A table of computed formation energy, density of states near the Fermi level and mean nearest-neighbour distance for crystals of four elements

Computed values of the formation energy, density of states near the Fermi level and mean nearest-neighbour distance are given for 9 crystals of four elements. We used revPBE within GPAW. The mean atomic mass column requires no calculation. The formula alone determines it.

| crystal | formation energy (eV/atom) | DOS within 0.2 eV of the Fermi level (states/eV per atom) | mean atomic mass (u) | mean nearest-neighbour distance (Å) |
|---|---|---|---|---|
| Li2Y2MgSn (P-6m2) | -0.262 | 0.95 | 55.78 | 2.977 |
| Y2MgAu2Sn (P3m1) | -0.685 | 0.78 | 119.13 | 2.888 |
| HfPdRuSi2 (I-4m2) | -0.662 | 0.43 | 88.43 | 2.489 |
| HfPtRuSi2 (I-4m2) | -0.743 | 0.38 | 106.16 | 2.488 |
| HfNiRuSi2 (I-4m2) | -0.695 | 0.48 | 78.88 | 2.456 |
| ZrTaCN (P3m1) | -0.997 | 0.22 | 74.55 | 2.250 |
| HfTaCN (P3m1) | -0.977 | 0.20 | 96.36 | 2.245 |
| TaSi2Ge2C (P3m1) | 0.280 | 0.48 | 65.73 | 2.210 |
| TiTaCN (P3m1) | -0.934 | 0.28 | 63.71 | 2.182 |

- Li2Y2MgSn has the highest density of states near the Fermi level in the table, at 0.95 states/eV per atom. HfTaCN has the lowest, at 0.20 states/eV per atom.
- A higher density of states near the Fermi level usually goes with a higher formation energy in this set.
- Y2MgAu2Sn and TaSi2Ge2C run against this trend. Y2MgAu2Sn has the higher density of states near the Fermi level (0.78 states/eV per atom against 0.48 states/eV per atom). Yet its formation energy is lower (-0.685 eV/atom against 0.280 eV/atom).
- The 3 crystals that contain nitrogen have a mean density of states near the Fermi level of 0.23 states/eV per atom. The remaining crystals average 0.58 states/eV per atom.
- The density of states near the Fermi level decreases monotonically in HfNiRuSi2 0.48 states/eV per atom, HfPdRuSi2 0.43 states/eV per atom, HfPtRuSi2 0.38 states/eV per atom, where one element goes down its group.